Listed below are 10 crystals of space group P2/m together with their minimum optical phonon frequency, longitudinal speed of sound and shear modulus, as calculated with SevenNet-l3i5 in SevenNet.

| crystal | min. optical phonon at Γ (cm⁻¹) | longitudinal speed of sound (km/s) | shear modulus (GPa) |
|---|---|---|---|
| YSc4GaN6 | −35 | 8.3 | 113.62 |
| TiMo3N4 | −108 | 7.6 | 118.63 |
| Na3Co3GeO8 | 107 | 6.0 | 43.72 |
| CoNi4Ru3 | 50 | 5.9 | 84.02 |
| HfZn4SnO8 | 48 | 5.8 | 57.13 |
| TiMo3 | 127 | 5.5 | 38.41 |
| WMo3 | 109 | 5.4 | 53.67 |
| Co5Ni | 88 | 5.1 | 73.72 |
| HfTiMo2 | 88 | 4.5 | 26.50 |
| ZrCrAgSe4 | 19 | 3.3 | 12.67 |

The longitudinal speed of sound and the shear modulus broadly go together: where the longitudinal speed of sound is higher, the shear modulus is usually higher as well. A counterexample is provided by Na3Co3GeO8 and Co5Ni. With a longitudinal speed of sound of 6.0 km/s, Na3Co3GeO8 lies above Co5Ni at 5.1 km/s, but its shear modulus, at 43.72 GPa, is lower than the 73.72 GPa found for Co5Ni.

Readers new to such tables should know that negative entries stand for imaginary frequencies. An imaginary frequency means the structure is not stable in the form given.